## Table of band gap and effective electron mass for crystals that contain aluminium

Listed here are 6 crystals that contain aluminium with their band gap and effective electron mass, as calculated with WC in PySCF 2.15.1. The structures used here had been relaxed beforehand with PBE, not with the method of the calculations themselves. Unlike the other columns, the mean atomic mass comes from the formula and not from any calculation.

```
crystal,structure,mean atomic mass (u),band gap (eV),electron mass (mₑ)
AlN,zinc blende,20.49,3.2,0.4
ScAlCu2O4,P-3m1,32.88,1.6,0.6
Al2AsP,R3m,39.96,1.3,0.3
AlGaCu2O4,P-3m1,35.97,1.0,0.5
ZnAl2P2I2,P1,62.16,0.8,0.4
AlInCu2O4,P-3m1,41.61,0.5,0.5
```

Between mean atomic mass and effective electron mass there is no evident link in these data. Of the crystals listed, ScAlCu2O4 has the largest effective electron mass, 0.6 mₑ, and Al2AsP the smallest, 0.3 mₑ. Taking only the 3 crystals that contain oxygen, I get a mean effective electron mass of 0.5 mₑ. For the rest the mean is 0.4 mₑ. The band gaps from WC tend to be smaller than measured band gaps.